A look at band gap and lattice parameter b in crystals of space group Pm that contain selenium

What follows are the calculated band gap and lattice parameter b of 9 crystals of space group Pm that contain selenium. The method was LDA, and the program was GPAW.

```
crystal,band gap (eV),b (Å)
Na2H2SeO,2.14,4.02
Mg4Te2SeS,1.80,4.27
Mg3Zn2Cd3Se8,1.16,4.12
Mg3Cd4HgSe8,0.74,4.23
Zn4TeSe2S,0.71,3.95
Na2Sb2Te3Se,0.66,4.25
Na2Sb2TeSe3,0.61,4.12
Zn2InAgSe4,0.00,4.03
Ta3VSe10,0.00,4.96
```

Knowing the band gap of a crystal here says little about its lattice parameter b. At the top of the lattice parameter b scale sits Ta3VSe10, with 4.96 Å. At the bottom sits Zn4TeSe2S, with 3.95 Å.